### Table of change in volume per atom and distance to the site's neighbours for point defects in crystals that contain selenium

This table lists the change in volume per atom and distance to the site's neighbours of 8 point defects in crystals that contain selenium, calculated with PET-OMat-S+D3(BJ) in UPET 0.3.1.

```json
[
  {"crystal": "In2SeS", "crystal structure": "Pmn2_1", "defect": "25% N", "change in volume (%)": -2.10, "mean distance to neighbours (Å)": 2.1251},
  {"crystal": "Zn5CdTeSe5", "crystal structure": "Cm", "defect": "6.67% Cu", "change in volume (%)": -0.65, "mean distance to neighbours (Å)": 2.4164},
  {"crystal": "GaInTeSe", "crystal structure": "P-6m2", "defect": "25% Si", "change in volume (%)": -0.35, "mean distance to neighbours (Å)": 2.5616},
  {"crystal": "ZrHf2Se3S3", "crystal structure": "P3m1", "defect": "As-doped, cell of 36 atoms", "change in volume (%)": -0.23, "mean distance to neighbours (Å)": 2.6885},
  {"crystal": "SbSeI", "crystal structure": "Pnma", "defect": "As-doped, cell of 24 atoms", "change in volume (%)": -0.78, "mean distance to neighbours (Å)": 2.7248},
  {"crystal": "Mo2Se3S", "crystal structure": "P-6m2", "defect": "5.56% I", "change in volume (%)": 1.29, "mean distance to neighbours (Å)": 2.7364},
  {"crystal": "GaIn3Te2Se2", "crystal structure": "P3m1", "defect": "8.33% Hg", "change in volume (%)": -0.43, "mean distance to neighbours (Å)": 2.7850},
  {"crystal": "Sn2SeS3", "crystal structure": "P3m1", "defect": "16.7% Bi", "change in volume (%)": 1.32, "mean distance to neighbours (Å)": 2.9544}
]
```

In most cases, the crystals with a larger distance to the site's neighbours also show a larger change in volume per atom. As-doped SbSeI doesn't follow this tendency: its distance to the site's neighbours is larger than that of GaInTeSe with 25% Si (2.7248 Å against 2.5616 Å), yet its change in volume per atom is smaller (-0.78 % against -0.35 %). GaIn3Te2Se2 with 8.33% Hg breaks the pattern too when set against As-doped ZrHf2Se3S3. Its distance to the site's neighbours is larger (2.7850 Å compared with 2.6885 Å), but the change in volume per atom of GaIn3Te2Se2 with 8.33% Hg (-0.43 %) is smaller than that of As-doped ZrHf2Se3S3 (-0.23 %). On average, the change in volume per atom is -0.96 % for the 3 crystals that contain indium and 0.19 % for the rest.